### Calculated transverse speed of sound and density of crystals of four elements

This table collects the calculated transverse speed of sound and density of 16 crystals of four elements. All values come from MEAM calculations carried out in LAMMPS.

| crystal | transverse speed of sound (km/s) | density (g/cm³) |
|---|---|---|
| Mn5Fe4Co6Ni (Fmmm) | 2.764 | 8.19 |
| MnFeCoNi2 (Pc) | 2.873 | 8.33 |
| MnFeCoNi2 (Pm) | 2.857 | 8.33 |
| MnFeCo3Ni3 (R-3m) | 3.108 | 8.56 |
| MnFeCo2Ni4 (Pmm2) | 3.073 | 8.55 |
| MnFeCoNi (P2/m) | 2.800 | 8.25 |
| MnFe2Co2Ni7 (Pmmm) | 3.158 | 8.55 |
| MnFe2Co2Ni7 (P2/m) | 3.135 | 8.55 |
| CrFe2Co2Ni7 (P-4m2) | 3.103 | 8.55 |
| MnFeCo3Ni3 (P4mm) | 3.040 | 8.57 |
| MnFe2CoNi8 (Pmm2) | 3.167 | 8.55 |
| Mn2FeCo2Ni7 (Pm) | 3.018 | 8.53 |
| MnFeCoNi5 (Pmm2) | 3.083 | 8.53 |
| MnFe2Co2Ni7 (P-4m2) | 3.162 | 8.55 |
| MnFeCo2Ni4 (C2/m) | 3.070 | 8.54 |
| MnFeCo3Ni3 (P-4m2) | 3.035 | 8.55 |

There is a general tendency for a higher density to be accompanied by a higher transverse speed of sound. Compare MnFeCo3Ni3 (P4mm) with MnFe2Co2Ni7 (Pmmm): the density is 8.57 g/cm³ for MnFeCo3Ni3 (P4mm) and 8.55 g/cm³ for MnFe2Co2Ni7 (Pmmm), so higher for MnFeCo3Ni3 (P4mm), whereas the transverse speed of sound of MnFeCo3Ni3 (P4mm), 3.040 km/s, is lower than that of MnFe2Co2Ni7 (Pmmm), 3.158 km/s. The transverse speed of sound ranges from 2.764 km/s for Mn5Fe4Co6Ni to 3.167 km/s for MnFe2CoNi8.